Crystals that contain indium: maximum zone-centre phonon frequency without LO shift and density

Using VASP 6.6.1 with LAK, the maximum zone-centre phonon frequency without LO shift and density were calculated for 6 crystals that contain indium, and the results are collected in the table below.

| crystal | structure | max. phonon at Γ, no LO shift (cm⁻¹) | density (g/cm³) |
|---|---|---|---|
| In2AsP | P-4m2 | 291.9 | 4.93 |
| InSb | zinc blende | 169.9 | 5.23 |
| InAs | wurtzite | 200.3 | 5.25 |
| InN | zinc blende | 450.3 | 6.61 |
| InN | wurtzite | 565.4 | 6.61 |
| AlIn2N3 | P-3m1 | 631.6 | 7.26 |

Looking at the density, the two ends of the range are AlIn2N3 with 7.26 g/cm³ and In2AsP with 4.93 g/cm³. On the whole, the density tends to be higher where the maximum zone-centre phonon frequency without LO shift is higher.

An exception is In2AsP: its maximum zone-centre phonon frequency without LO shift is higher than that of InSb (291.9 cm⁻¹ against 169.9 cm⁻¹), yet its density is lower (4.93 g/cm³ against 5.23 g/cm³). If the table is split, the 3 crystals that contain nitrogen give a mean density of 6.83 g/cm³, and the remaining crystals give 5.14 g/cm³.